## Films that contain nickel, with computed maximum atomic spin moment, surface energy and mean nearest-neighbour distance

The table below lists the maximum atomic spin moment, surface energy and mean nearest-neighbour distance of 11 films that contain nickel, as calculated with PBE in the unnamed plane-wave code.

```
crystal,crystal structure,film,max. spin moment of an atom (μB),surface energy (J/m²),mean nearest-neighbour distance (Å)
Fe3CoNi2(110),Pmmm,4.1 Å,2.9,2.1,2.3729
NiMoSi(110),half-Heusler,7.9 Å,0.6,1.7,2.3831
Ni4Pd(10-11),R-3m,4.5 Å,0.9,2.0,2.3956
FeCoNi(11-20),P3m1,6.3 Å,2.9,2.3,2.3998
Fe3Co2Ni(11-20),P-3m1,6.0 Å,3.0,2.1,2.4151
Al3CoNiPt(110),C2/m,14.6 Å,0.5,1.6,2.4631
FeNi2(001),I4/mmm,10.6 Å,2.7,2.1,2.4722
Fe2NiPt(010),C2/m,8.0 Å,3.0,2.0,2.4863
NiCu3Pt2(10-10),P-3m1,7.0 Å,0.5,1.7,2.5219
La2NiS4(100),I4/mmm,9.4 Å,1.0,0.4,2.5368
TiAl2Ni(100),I4/mmm,6.5 Å,0.6,1.3,2.5827
```

Averaged over the 5 crystals that contain iron, the maximum atomic spin moment comes to 2.9 μB, against 0.7 μB for the crystals that do not. Crystals with a higher surface energy are generally found to have a larger maximum atomic spin moment as well, although the trend is not followed in every case. Exceptions do occur. For NiCu3Pt2(10-10), a surface energy of 1.7 J/m² is found together with a maximum atomic spin moment of 0.5 μB, and for La2NiS4(100), a surface energy of 0.4 J/m² together with a maximum atomic spin moment of 1.0 μB. Thus NiCu3Pt2(10-10) has the higher surface energy, but its maximum atomic spin moment is smaller.